Take 14 crystals of two elements. Their c-axis phonon-limited resistivity at 300 K, elastic constant C33 and elastic constant C13, as listed below, were obtained from PBEsol calculations in the unnamed plane-wave code.

| crystal | structure | c-axis phonon-limited resistivity at 300 K (μΩ cm) | C33 (GPa) | C13 (GPa) |
|---|---|---|---|---|
| TaMo2 | CdI2 type | 4 | 357.80 | 201 |
| InAu2 | I4/mcm | 8 | 117.09 | 79 |
| NiIr3 | P4/mmm | 9 | 461.43 | 249 |
| IrO2 | rutile | 11 | 667.08 | 217 |
| SrPd5 | P6/mmm | 16 | 250.30 | 95 |
| Al2Ir | P-62m | 17 | 277.13 | 99 |
| PtSb | NiAs type | 21 | 260.60 | 104 |
| AgPd3 | I4/mmm | 21 | 219.48 | 156 |
| TaSi2 | P6_422 | 23 | 488.43 | 92 |
| TiAg3 | P4/mmm | 23 | 157.30 | 106 |
| Ta3Cu2 | I4/mmm | 40 | 304.16 | 149 |
| Ir3Ge | I4/mcm | 60 | 499.45 | 227 |
| ZrAu2 | I4/mmm | 74 | 293.15 | 129 |
| TiS | P4/nmm | 221 | 94.73 | 77 |

IrO2 has the highest elastic constant C33 here, 667.08 GPa. TiS has the lowest, 94.73 GPa. Now compare the elastic constant C13 with the elastic constant C33. Crystals whose elastic constant C13 is higher mostly have a higher elastic constant C33 too. This is a tendency, not a strict rule. Compare AgPd3 with TaSi2. The elastic constant C13 is 156 GPa for AgPd3 and 92 GPa for TaSi2. The elastic constant C33 is 219.48 GPa for AgPd3 and 488.43 GPa for TaSi2. So here the trend breaks, since the elastic constant C33 of AgPd3 is lower. Take the 4 crystals that contain iridium as one group. Their elastic constant C33 averages 476.27 GPa. Everything else averages 254.30 GPa.